**Computed density and elastic constant C11 for crystals of the CsCl type**

Calculations with PET-OMAD-S in UPET supply the density and elastic constant C11 of 16 crystals of the CsCl type, which the following table sets side by side. The mean atomic mass is simple arithmetic on the formula, not an output of the calculations.

```
crystal	mean atomic mass (u)	density (g/cm³)	C11 (GPa)
SrCa	64	2.332	18
LiLa	73	4.347	20
SrMg	56	2.649	27
RbCl	60	3.420	43
GaAg	89	8.767	63
LaCu	101	7.343	75
MgAg	66	6.217	80
YAg	98	7.116	93
LiPd	57	7.418	110
ZnCu	64	8.696	126
InPd	111	10.724	150
TaCu	122	13.890	154
TiNi	53	6.754	178
BeAu	103	13.610	195
ScIr	119	12.150	218
TiRe	117	13.262	326
```

Where the density is higher, the elastic constant C11 tends to be higher too. The trend does not hold for GaAg and TiNi. The density of GaAg (8.767 g/cm³) exceeds that of TiNi (6.754 g/cm³), while the elastic constant C11 of GaAg (63 GPa) is lower than the 178 GPa of TiNi. TaCu likewise defies the tendency when set against ScIr. Its density reaches 13.890 g/cm³, while ScIr stops at 12.150 g/cm³. Yet the elastic constant C11 of TaCu, 154 GPa, is lower than that of ScIr, 218 GPa.